# Volume per atom, formation energy, effective hole mass and density for a set of crystals that contain arsenic

The table lists the volume per atom, formation energy, effective hole mass and density of 10 crystals that contain arsenic. All values were calculated with r2SCAN in the unnamed code.

\begin{tabular}{lrrrrr}
\hline
crystal & structure & volume per atom (Å³) & formation energy (eV/atom) & hole mass (mₑ) & density (g/cm³) \\
\hline
Al3Ga3AsP5 & Cm & 20.80 & -0.619 & 0.279 & 3.459 \\
Al2In4SbAs3P2 & P1 & 26.49 & -0.421 & 0.186 & 4.815 \\
NbAsO4 & P-1 & 13.80 & -2.196 & 1.985 & 4.650 \\
Al5As2P3 & I-4m2 & 21.45 & -0.696 & 0.356 & 2.923 \\
Ga3In2AsN4 & P1 & 14.81 & -0.273 & 0.170 & 6.389 \\
MgCdSi2As2P2 & P-4 & 22.30 & -0.359 & 0.302 & 3.767 \\
Al4CdAs4S & R3m & 23.27 & -0.685 & 0.327 & 3.940 \\
Na4Zn4AsP3 & P-43m & 19.09 & -0.366 & 0.177 & 3.778 \\
In5As3P2 & Imm2 & 27.36 & -0.382 & 0.079 & 5.224 \\
GaB5Sb2As4 & Cm & 16.53 & 0.130 & 0.238 & 5.584 \\
\hline
\end{tabular}

- Most crystals with a higher formation energy have a smaller effective hole mass. The rule is not strict.
- GaB5Sb2As4 does not fit the pattern when set beside In5As3P2. Its formation energy is higher (0.130 eV/atom against -0.382 eV/atom). Its effective hole mass is larger (0.238 mₑ against 0.079 mₑ).
- The formation energy is highest for GaB5Sb2As4, with 0.130 eV/atom. It is lowest for NbAsO4, with -2.196 eV/atom.